For this table I ran VASP with PBEsol on 14 crystals that contain germanium and took their formation energy, mean nearest-neighbour distance and density from the output. Unlike the other columns, the mean atomic mass needs no calculation. The formula determines it.

```json
[
  {"crystal": "VGaGeC", "structure": "R3m", "mean atomic mass (u)": 51, "formation energy (eV/atom)": 0.504, "mean nearest-neighbour distance (Å)": 2.0176, "density (g/cm³)": 5.631},
  {"crystal": "GeSiC2", "structure": "P31m", "mean atomic mass (u)": 31, "formation energy (eV/atom)": 0.283, "mean nearest-neighbour distance (Å)": 1.7705, "density (g/cm³)": 4.497},
  {"crystal": "Si9Ge2C", "structure": "P3m1", "mean atomic mass (u)": 34, "formation energy (eV/atom)": 0.181, "mean nearest-neighbour distance (Å)": 2.2492, "density (g/cm³)": 3.004},
  {"crystal": "HfSi4Ge2C3", "structure": "I-4m2", "mean atomic mass (u)": 47, "formation energy (eV/atom)": 0.173, "mean nearest-neighbour distance (Å)": 2.0356, "density (g/cm³)": 5.257},
  {"crystal": "Ge4SnPb", "structure": "P2_1", "mean atomic mass (u)": 103, "formation energy (eV/atom)": 0.134, "mean nearest-neighbour distance (Å)": 2.5327, "density (g/cm³)": 6.246},
  {"crystal": "Si3Ge5Sn2", "structure": "I-4m2", "mean atomic mass (u)": 68, "formation energy (eV/atom)": 0.067, "mean nearest-neighbour distance (Å)": 2.4624, "density (g/cm³)": 4.758},
  {"crystal": "Cd7Ge", "structure": "P4/mmm", "mean atomic mass (u)": 107, "formation energy (eV/atom)": 0.064, "mean nearest-neighbour distance (Å)": 3.0806, "density (g/cm³)": 8.552},
  {"crystal": "Nb3Si4Ge2C5", "structure": "Cm", "mean atomic mass (u)": 43, "formation energy (eV/atom)": 0.019, "mean nearest-neighbour distance (Å)": 1.9738, "density (g/cm³)": 5.750},
  {"crystal": "Fe6GeSnC2", "structure": "P4/mmm", "mean atomic mass (u)": 55, "formation energy (eV/atom)": -0.081, "mean nearest-neighbour distance (Å)": 2.0183, "density (g/cm³)": 8.739},
  {"crystal": "EuGeP2", "structure": "P3m1", "mean atomic mass (u)": 72, "formation energy (eV/atom)": -0.235, "mean nearest-neighbour distance (Å)": 2.4295, "density (g/cm³)": 4.519},
  {"crystal": "Ge2Se3S", "structure": "C2", "mean atomic mass (u)": 69, "formation energy (eV/atom)": -0.248, "mean nearest-neighbour distance (Å)": 2.3064, "density (g/cm³)": 4.407},
  {"crystal": "Ni4Si3Ge", "structure": "P2_1", "mean atomic mass (u)": 49, "formation energy (eV/atom)": -0.530, "mean nearest-neighbour distance (Å)": 2.2789, "density (g/cm³)": 6.694},
  {"crystal": "Ag2GeO2", "structure": "C2/c", "mean atomic mass (u)": 64, "formation energy (eV/atom)": -0.588, "mean nearest-neighbour distance (Å)": 1.9966, "density (g/cm³)": 7.079},
  {"crystal": "SiGeSn2O8", "structure": "P2_1", "mean atomic mass (u)": 39, "formation energy (eV/atom)": -1.966, "mean nearest-neighbour distance (Å)": 1.8748, "density (g/cm³)": 6.240}
]
```

The mean nearest-neighbour distance ranges from 1.7705 Å for GeSiC2 up to 3.0806 Å for Cd7Ge. There is a loose tendency for crystals with a larger mean nearest-neighbour distance to have a higher mean atomic mass too. One case that goes against this is Si9Ge2C and Ag2GeO2: Si9Ge2C has the larger mean nearest-neighbour distance of the two (2.2492 Å against 1.9966 Å), yet its mean atomic mass of 34 u is lower than the 64 u of Ag2GeO2.